Below you'll find the distance to the site's neighbours, maximum gap near the Fermi level and change in volume per atom of 11 point defects in crystals that contain phosphorus. Everything was calculated in Quantum ESPRESSO at the LDA level.

| crystal | crystal structure | defect | mean distance to neighbours (Å) | max. gap near the Fermi level (eV) | change in volume (%) |
|---|---|---|---|---|---|
| Al2AsP | P-4m2 | S-doped, cell of 32 atoms | 2.416 | 1.004 | −1.246 |
| Li2ZnCdP2 | R3m | Al-doped, +2% biaxial strain in the (0001) plane, cell of 24 atoms | 2.468 | 0.875 | −0.064 |
| Ca4P2O | Fmmm | F-doped, +1.5% biaxial strain in the (110) plane, cell of 35 atoms | 2.254 | 1.233 | 0.068 |
| Ga5AsP4 | R3m | Ge-doped, cell of 30 atoms | 2.381 | 0.717 | 0.415 |
| RuP4 | P-1 | 8.33% Si | 2.323 | 0.878 | 0.653 |
| SbPO5 | C2/c | N-doped, cell of 28 atoms | 1.623 | 1.841 | 0.693 |
| Ga5As4P | I-4 | Si-doped, cell of 30 atoms | 2.378 | 0.676 | 0.705 |
| Ga6As5P | P3m1 | Hg-doped, cell of 36 atoms | 2.522 | 0.242 | 0.961 |
| GaIn2AsP2 | P3m1 | Cd-doped, cell of 24 atoms | 2.552 | 0.301 | 1.314 |
| Al4Ga2As5P | P3m1 | Te-doped, cell of 36 atoms | 2.677 | 0.859 | 2.004 |
| AlGa2AsP2 | P3m1 | 12.5% Sn | 2.552 | 0.420 | 2.992 |

Crystals with a larger maximum gap near the Fermi level mostly have a smaller distance to the site's neighbours. It doesn't hold for Al-doped Li2ZnCdP2 compared with Si-doped Ga5As4P. Its maximum gap near the Fermi level is larger (0.875 eV against 0.676 eV), yet its distance to the site's neighbours, at 2.468 Å, is larger than that of Si-doped Ga5As4P, at 2.378 Å. If you split off the 6 crystals that contain gallium, their average maximum gap near the Fermi level is 0.536 eV, compared with 1.166 eV for the others.